The Young's modulus, longitudinal speed of sound and elastic constant C12 of 8 crystals of space group I-4 were calculated with PBEsol, using VASP 6.6.1, and are given in the table.

| crystal | Young's modulus (GPa) | longitudinal speed of sound (km/s) | C12 (GPa) |
|---|---|---|---|
| LuYV2O8 | 163.70 | 6.34 | 130 |
| AlGa4As5 | 105.73 | 5.04 | 42 |
| ScZn2PN4 | 186.60 | 7.46 | 138 |
| LiBePS4 | 50.92 | 5.38 | 16 |
| Al2HgTe4 | 43.82 | 3.06 | 19 |
| Ga2HgTe4 | 44.57 | 2.91 | 20 |
| SiGeO4 | 53.48 | 4.39 | -18 |
| In2HgTe4 | 36.38 | 2.65 | 19 |

Of all entries, ScZn2PN4 has the highest longitudinal speed of sound, 7.46 km/s, and In2HgTe4 the lowest longitudinal speed of sound, 2.65 km/s. Crystals with a higher Young's modulus mostly have a higher longitudinal speed of sound, with some exceptions. One exception: the Young's modulus of AlGa4As5 is higher than that of LiBePS4, 105.73 GPa against 50.92 GPa, yet its longitudinal speed of sound, 5.04 km/s, is lower than 5.38 km/s. For the 3 crystals that contain mercury, mean longitudinal speed of sound is 2.87 km/s. For all others it is 5.72 km/s. Series with one element going down its group: Al2HgTe4 3.06 km/s, Ga2HgTe4 2.91 km/s, In2HgTe4 2.65 km/s. Longitudinal speed of sound falls at each step.